## Values of band gap and formation energy in crystals of space group R-3

For 13 crystals of space group R-3, the band gap and formation energy given below were calculated with LDA using VASP.

| crystal | band gap (eV) | formation energy (eV/atom) |
|---|---|---|
| Li2NbBiO6 | 1.6 | -2.237 |
| MgGeSe3 | 0.0 | -0.528 |
| CdSnS3 | 0.4 | -0.535 |
| VAuC2O6 | 0.0 | -1.464 |
| AlCuC2O6 | 1.2 | -1.893 |
| Na2TaNbO6 | 2.4 | -2.936 |
| LiNbO3 | 3.9 | -2.915 |
| AlAgC2O6 | 3.1 | -1.898 |
| Sc3GaO6 | 4.1 | -3.494 |
| CoNiC2O6 | 0.0 | -1.358 |
| AlAuC2O6 | 1.5 | -1.719 |
| Li2NbVO6 | 1.4 | -2.752 |
| FeAuC2O6 | 0.0 | -1.193 |

The band gap follows no steady trend down the group in the series AlCuC2O6 1.2 eV, AlAgC2O6 3.1 eV, AlAuC2O6 1.5 eV. Where the formation energy is higher, the band gap is usually smaller. Take CdSnS3 and VAuC2O6. The formation energy of CdSnS3 is higher, -0.535 eV/atom against -1.464 eV/atom, but its band gap, 0.4 eV, is larger than that of VAuC2O6, 0.0 eV.

These calculations do not show whether every crystal listed can actually be made. Some are known only on paper.